### Formation energy, lattice parameter b, density and lattice parameter a for a set of crystals of space group Cmme that contain silicon

Using PBEsol in Quantum ESPRESSO, we obtain the formation energy, lattice parameter b, density and lattice parameter a of 6 crystals of space group Cmme that contain silicon. The table below lists the results.

```
crystal    formation energy (eV/atom)   b (Å)  density (g/cm³)   a (Å)
TaWSi4                         -0.480  7.9659              9.5  4.5724
HfCoPtSi2                      -0.817  9.9019             11.4  5.3663
NbWSi4                         -0.512  7.9842              7.8  4.5698
HfCoNiSi2                      -0.813  9.6138              8.9  5.2269
TiWSi4                         -0.495  7.9588              7.0  4.5135
WMoSi4                         -0.528  7.8177              8.1  4.5214
```

Crystals with a larger lattice parameter a tend to have a larger lattice parameter b as well, though the relation is not strict. TaWSi4 and NbWSi4 go against this tendency: TaWSi4 has the larger lattice parameter a (4.5724 Å against 4.5698 Å), yet its lattice parameter b is smaller (7.9659 Å against 7.9842 Å).